Below you'll find formation energy, density and lattice parameter a of 15 crystals of space group P3m1 that contain nitrogen, as calculated with PET-OMat-S in UPET. Mean atomic masses are taken from the formulas rather than calculated.

```
crystal      mean atomic mass (u)  formation energy (eV/atom)  density (g/cm³)  a (Å)
Zr2Hf2NbVN6                 63.94                      -1.529             9.40   3.21
ZrTiWN3                     60.83                      -1.151             9.50   3.10
NbMo2CN2                    54.14                      -0.533             8.48   2.93
ZrNb4VN6                    49.82                      -1.074             7.59   3.16
TaCr3CN3                    48.87                      -0.481             8.95   2.81
AlGa5SbN5                   47.28                      -0.506             5.58   3.19
Al2Ga3In3N8                 44.98                      -0.457             5.73   3.32
AlBSbN                      43.39                      -0.175             4.85   3.43
ZrTi3Nb2N6                  42.06                      -1.482             6.64   3.09
TiCrMoN3                    39.64                      -0.800             6.94   2.99
ScTiN2                      30.21                      -1.879             4.80   3.09
Al2GaN3                     27.62                      -1.145             4.16   3.15
YAl5N6                      25.65                      -1.349             3.62   3.22
YAlB2N4                     24.19                      -0.632             4.12   2.97
AlSiCN                      20.27                      -0.822             3.18   3.11
```

In this table, density and lattice parameter a don't appear to be related in any clear way. The largest lattice parameter a in the table belongs to AlBSbN at 3.43 Å, and the smallest to TaCr3CN3 at 2.81 Å. For the 3 entries that contain carbon, the mean lattice parameter a comes to 2.95 Å. The remaining crystals average 3.16 Å.